The table below lists the gap between filled and empty levels and substitution energy of 7 hafnium-doped crystals. All values were calculated with LDA in Quantum ESPRESSO 7.5.

\begin{tabular}{lrrrr}
\hline
crystal & crystal structure & defect & gap between filled and empty levels (eV) & substitution energy (eV) \\
\hline
Y2Ni2SiTe & R3m & Hf-doped, cell of 24 atoms & 0.000 & 0.52 \\
ScAlN2 & R-3m & Hf-doped, +2\% biaxial strain in the (0001) plane, cell of 32 atoms & 0.000 & -0.08 \\
BaZrO3 & cubic perovskite & Hf-doped, cell of 40 atoms & 3.207 & -0.47 \\
SrTiO3 & cubic perovskite & Hf-doped, cell of 40 atoms & 1.899 & -0.49 \\
Mg2TiGeO6 & R3 & Hf-doped, cell of 40 atoms & 3.416 & -0.99 \\
YScN2 & P3m1 & Hf-doped, cell of 36 atoms & 0.000 & -1.13 \\
GaInO3 & R3c & Hf-doped, cell of 40 atoms & 0.000 & -4.19 \\
\hline
\end{tabular}

Sorting the table by gap between filled and empty levels does not bring the substitution energy into any recognizable order. Of the crystals in the table, 4 contain oxygen. Their mean substitution energy is -1.54 eV, while the others average -0.23 eV. The substitution energy ranges from -4.19 eV for Hf-doped GaInO3 to 0.52 eV for Hf-doped Y2Ni2SiTe.